### Results for crystals that contain oxygen: effective hole mass, mean nearest-neighbour distance and band gap

We computed effective hole mass, mean nearest-neighbour distance and band gap with LDA in VASP for 11 crystals that contain oxygen, and the table gives the results.

```
crystal    structure  hole mass (mₑ)  mean nearest-neighbour distance (Å)  band gap (eV)
Ta2VSbO10         Pm            1.76                               1.8854            0.8
TaVSb2O10         Cm            2.08                               1.8570            1.1
Mg2SO          I-42d            0.93                               2.0855            1.1
ZrHfTeSO2       P2_1            0.56                               2.2659            1.6
TiZnMoO6          Cm            2.06                               1.8107            2.1
Sr2TaBiO6        R-3            0.46                               2.1097            2.2
Ta2O5             Cm            2.23                               1.9323            3.1
CaCdSi2O6       C2/c            2.25                               1.7384            3.6
ZrHfO4        P2_1/c            1.89                               2.0647            3.7
Si2N2O        Cmc2_1            2.36                               1.6624            5.0
AlPO4         C222_1            2.32                               1.5614            5.5
```

Looking at the mean nearest-neighbour distance, ZrHfTeSO2 sits at the top with 2.2659 Å, while AlPO4 is at the bottom with 1.5614 Å. The effective hole mass and the mean nearest-neighbour distance tend to move in opposite directions: where the effective hole mass is larger, the mean nearest-neighbour distance is mostly smaller. Look at Ta2O5 and TiZnMoO6 to see that the rule is not strict: Ta2O5 has a larger effective hole mass (2.23 mₑ against 2.06 mₑ), but a larger mean nearest-neighbour distance (1.9323 Å against 1.8107 Å). Band gaps calculated with LDA are usually smaller than measured ones.